For 7 crystals that contain silver we calculated the density and effective electron mass with r2SCAN in VASP, and the table collects those values. The mean atomic mass column is just worked out from the formula of each crystal.

| crystal | mean atomic mass (u) | density (g/cm³) | electron mass (mₑ) |
|---|---|---|---|
| GaCd2AgS4 (I-42m) | 66.33 | 4.690 | 0.163 |
| Al3InAg4Te8 (C2) | 103.00 | 5.430 | 0.131 |
| ScInAg2S4 (I-4) | 62.97 | 4.287 | 0.390 |
| TaAgO3 (cubic perovskite) | 67.36 | 8.989 | 0.355 |
| GaAgHg2S4 (Pmn2_1) | 88.38 | 6.171 | 0.088 |
| InAgSi2O6 (I-42m) | 37.49 | 6.787 | 0.392 |
| AlAgHg2S4 (I-42m) | 83.03 | 5.851 | 0.135 |

Now compare effective electron mass with mean atomic mass: crystals with a larger effective electron mass mostly have a lower mean atomic mass. Against the trend, Al3InAg4Te8 has a larger effective electron mass than GaAgHg2S4, 0.131 mₑ against 0.088 mₑ, and a mean atomic mass that is higher, 103.00 u against 88.38 u. The effective electron mass spans from 0.088 mₑ for GaAgHg2S4 up to 0.392 mₑ for InAgSi2O6. Averaged over the 3 crystals that contain indium, the effective electron mass is 0.304 mₑ, while the others come to 0.185 mₑ. Some of these crystals exist only on paper, and calculations like these cannot tell us which of them can be made.